**Computed electron affinity, ionisation energy and band gap for single layers that contain sulfur**

We report here the electron affinity, ionisation energy and band gap of 11 single layers that contain sulfur, as calculated at the LDA level in SIESTA 5.4.2. All calculations were carried out on structures relaxed beforehand with PBE.

| crystal | electron affinity (eV) | ionisation energy (eV) | band gap (eV) |
|---|---|---|---|
| WSeS | 4.1 | 5.72 | 1.6 |
| Al4Ga2Se3S3 | 3.9 | 5.94 | 2.0 |
| MoSeS | 4.4 | 5.90 | 1.5 |
| WMoS4 | 4.5 | 6.12 | 1.7 |
| Bi2Sb2Te2SeS3 | 5.2 | 5.63 | 0.4 |
| InS | 4.9 | 6.49 | 1.6 |
| WMo2S6 | 4.5 | 6.11 | 1.6 |
| Bi2Sb2SeS5 | 5.6 | 6.32 | 0.7 |
| Ga6Te2SeS3 | 4.1 | 5.76 | 1.7 |
| Ga6Te2Se3S | 4.2 | 5.70 | 1.5 |
| Al2SeS | 4.0 | 5.96 | 1.9 |

The largest band gap in the table is that of Al4Ga2Se3S3 (2.0 eV), and the smallest is that of Bi2Sb2Te2SeS3 (0.4 eV). A larger electron affinity is, on the whole, accompanied by a smaller band gap. WMoS4 and WSeS depart from this pattern: with 4.5 eV against 4.1 eV, WMoS4 has the larger electron affinity, yet its band gap of 1.7 eV is larger than the 1.6 eV found for WSeS.